**Calculated lattice parameter a and density of crystals of the Cu3Au type**

For 17 crystals of the Cu3Au type, we collect here the lattice parameter a and density as calculated with r2SCAN+rVV10 using VASP 6.6.1. The mean atomic mass in the table requires no calculation, since it follows from the formula.

| crystal | a (Å) | density (g/cm³) | mean atomic mass (u) |
|---|---|---|---|
| ZrIr3 | 3.9524 | 17.963 | 167 |
| ZnAu3 | 4.0436 | 16.483 | 164 |
| YPt3 | 4.0867 | 16.402 | 169 |
| HfRh3 | 3.9053 | 13.583 | 122 |
| LuTl3 | 4.6639 | 12.900 | 197 |
| PdRh3 | 3.8210 | 12.357 | 104 |
| Pd3Rh | 3.8713 | 12.083 | 106 |
| NbRu3 | 3.8661 | 11.383 | 99 |
| YTl3 | 4.7059 | 11.186 | 176 |
| MnPd3 | 3.8893 | 10.561 | 94 |
| Cd3Pd | 4.1889 | 10.024 | 111 |
| Cu3Pd | 3.6657 | 10.014 | 74 |
| YPd3 | 4.0847 | 9.945 | 102 |
| FeNi3 | 3.5040 | 8.951 | 58 |
| MnNi3 | 3.5396 | 8.650 | 58 |
| YNi3 | 3.8124 | 7.941 | 66 |
| V3Ag | 3.8425 | 7.630 | 65 |

Among these crystals, YTl3 has the largest lattice parameter a at 4.7059 Å, while FeNi3 has the smallest at 3.5040 Å. The lattice parameter a and the mean atomic mass tend to rise together, with a larger lattice parameter a generally accompanied by a higher mean atomic mass. Not every crystal follows this pattern. Compare MnPd3 and PdRh3, whose lattice parameter a values are 3.8893 Å and 3.8210 Å, respectively. Although the lattice parameter a of MnPd3 is larger, its mean atomic mass (94 u) is lower than that of PdRh3 (104 u).